For 14 crystals that contain indium, I calculated the mean nearest-neighbour distance, bulk modulus, density and shear modulus with PET-OMat-S in UPET 0.3.1. The results are in the table below.

| crystal | mean nearest-neighbour distance (Å) | bulk modulus (GPa) | density (g/cm³) | shear modulus (GPa) |
|---|---|---|---|---|
| Al3GaIn4As4P4 (P1) | 2.4707 | 62 | 4.3 | 34.6 |
| Al3In3As5P (P3m1) | 2.5067 | 58 | 4.4 | 31.7 |
| GaIn4Sb2P3 (Imm2) | 2.6300 | 49 | 5.0 | 26.0 |
| In2SbP (R3m) | 2.6595 | 44 | 5.1 | 20.6 |
| GaIn4Sb3As2 (R3m) | 2.7305 | 41 | 5.3 | 19.8 |
| Li2InAg (F-43m) | 2.8550 | 41 | 5.5 | 19.1 |
| Y2Sc2InN5 (Cm) | 2.2910 | 163 | 5.7 | 105.8 |
| Al2InN3 (P-3m1) | 2.1103 | 200 | 5.9 | 129.9 |
| YSc2In2N5 (C2/m) | 2.2884 | 165 | 6.2 | 96.1 |
| Al3In3Ni2 (P2/m) | 2.6492 | 64 | 6.2 | 20.2 |
| Zr2InTe3 (P-3m1) | 3.0019 | 41 | 6.5 | 15.1 |
| InSb (NiAs type) | 3.0958 | 44 | 6.6 | 5.9 |
| InPd2Sn (P4/mmm) | 2.8890 | 100 | 10.0 | 18.1 |
| InNi2Au (P4/mmm) | 2.7119 | 143 | 12.1 | 55.2 |

There is a general tendency for the bulk modulus to be higher where the shear modulus is higher. For GaIn4Sb2P3 and InPd2Sn the tendency is reversed. The shear modulus is 26.0 GPa for GaIn4Sb2P3 and 18.1 GPa for InPd2Sn, while the bulk modulus is 49 GPa and 100 GPa, so that the bulk modulus of GaIn4Sb2P3 is lower despite its higher shear modulus. Of the crystals in the table, 3 contain nitrogen. Their mean bulk modulus is 176 GPa, while that of the others is 62 GPa.